The table lists 15 point defects in crystals that contain strontium. For each, it gives the gap between filled and empty levels and maximum atomic spin moment. All values were calculated with r2SCAN in the unnamed plane-wave code.

| crystal | crystal structure | defect | gap between filled and empty levels (eV) | max. spin moment of an atom (μB) |
|---|---|---|---|---|
| Sr4SnO6 | R-3c | Ga-doped, cell of 44 atoms | 0.03 | 0.1 |
| SrWO4 | I4_1/a | K-doped, cell of 24 atoms | 0.00 | 0.1 |
| Sr5TeSe4 | I4/m | Sb-doped, cell of 40 atoms | 0.43 | 0.5 |
| Sr2As | I4/mmm | Sr vacancy (8-fold site), cell of 29 atoms | 0.00 | 0.1 |
| SrSiO3 | C2/c | Sb-doped, cell of 30 atoms | 1.27 | 0.3 |
| Sr2GeO4 | Ama2 | La-doped, cell of 28 atoms | 0.72 | 0.2 |
| Sr6GaN5 | P6_3/mcm | Sr vacancy, cell of 23 atoms | 0.03 | 0.7 |
| SrRuTeO6 | P312 | O vacancy, cell of 26 atoms | 0.56 | 1.3 |
| Sr2ZnMoO6 | I4/m | Ta-doped, cell of 40 atoms | 0.00 | 0.1 |
| SrTiO3 | I4/mcm | K-doped, cell of 40 atoms | 0.02 | 0.4 |
| SrGa2Te2Se2 | Cccm | Sb-doped, cell of 28 atoms | 0.67 | 0.3 |
| Sr3V2O8 | R-3m | Rb-doped, cell of 52 atoms | 0.00 | 0.1 |
| SrSnO3 | Imma | 2.78% P | 0.97 | 0.5 |
| SrBi2O6 | P-31m | Ti-doped, cell of 27 atoms | 0.00 | 0.2 |
| SrAlGaS4 | P4/nbm | Hg-doped, cell of 28 atoms | 0.00 | 0.1 |

A larger gap between filled and empty levels mostly goes with a larger maximum atomic spin moment. The link is not strict. Not every pair fits. Sb-doped SrSiO3 has the larger gap between filled and empty levels, 1.27 eV compared with 0.03 eV for the Sr vacancy in Sr6GaN5. Its maximum atomic spin moment, 0.3 μB, is smaller than the 0.7 μB of the Sr vacancy in Sr6GaN5.